Calculated effective hole mass, density and volume per atom of crystals that contain aluminium

Each row of the table below is one of 6 crystals that contain aluminium. The columns give the effective hole mass, density and volume per atom, which we calculated with r2SCAN in VASP.

```
crystal              hole mass (mₑ)  density (g/cm³)  volume per atom (Å³)
Al5Ga3In4As6P6 (P1)            0.27              4.3                 23.28
Al3Ga2InP6 (P31m)              0.34              3.4                 21.20
Sc3AlN4 (C2/m)                 0.40              4.2                 10.71
Li2LaAlO4 (C2/m)               1.34              4.0                 12.63
AlGaO3 (I4/mcm)                1.48              5.1                  9.34
Al3InO6 (Pm)                   2.86              4.5                 10.76
```

The volume per atom and the effective hole mass tended to move in opposite directions. Crystals whose volume per atom was larger mostly had an effective hole mass that was smaller. The trend did not hold for every pair. Li2LaAlO4 had the larger volume per atom (12.63 Å³ against 10.71 Å³), yet its effective hole mass (1.34 mₑ) was larger than that of Sc3AlN4 (0.40 mₑ). It was also useful to average by group. For the 3 crystals that contain indium, the mean volume per atom came to 18.41 Å³, compared with 10.89 Å³ for the remaining crystals.